## Net spin moment per atom, density of states near the Fermi level and degree of spin polarisation near the Fermi level across crystals of space group Imm2

Below are 8 crystals of space group Imm2. The net spin moment per atom, density of states near the Fermi level and degree of spin polarisation near the Fermi level in the table come from LDA calculations run in FLEUR. Before these calculations, the structures had been relaxed with PBEsol. The mean atomic mass is not a calculated result. It follows directly from the chemical formula.

| crystal | net moment per atom (μB) | mean atomic mass (u) | DOS within 0.2 eV of the Fermi level (states/eV per atom) | degree of spin polarisation (%) |
|---|---|---|---|---|
| TaNbCrN3 | 0.4 | 61 | 0.631 | 29.06 |
| NbCrWN3 | 0.4 | 62 | 0.484 | 25.14 |
| CoNiPt | 0.9 | 104 | 1.004 | 54.97 |
| HfTiCrN3 | 0.3 | 53 | 0.373 | 20.43 |
| FeCoPt | 1.5 | 103 | 1.380 | 32.45 |
| CoNi2Pt2 | 0.7 | 113 | 1.376 | 54.95 |
| CoAg3 | 0.4 | 96 | 1.011 | 66.76 |
| Nb2CrCN2 | 0.3 | 46 | 0.472 | 1.09 |

HfTiCrN3 sits at the low end with a density of states near the Fermi level of 0.373 states/eV per atom, and FeCoPt at the high end with 1.380 states/eV per atom. There is a tendency for the density of states near the Fermi level to be higher where the net spin moment per atom is larger.

CoNiPt and CoNi2Pt2 go against this: the net spin moment per atom of CoNiPt is larger (0.9 μB against 0.7 μB), yet its density of states near the Fermi level is lower (1.004 states/eV per atom against 1.376 states/eV per atom). For the 4 crystals that contain chromium, the mean density of states near the Fermi level comes to 0.490 states/eV per atom, compared with 1.193 states/eV per atom for all other entries.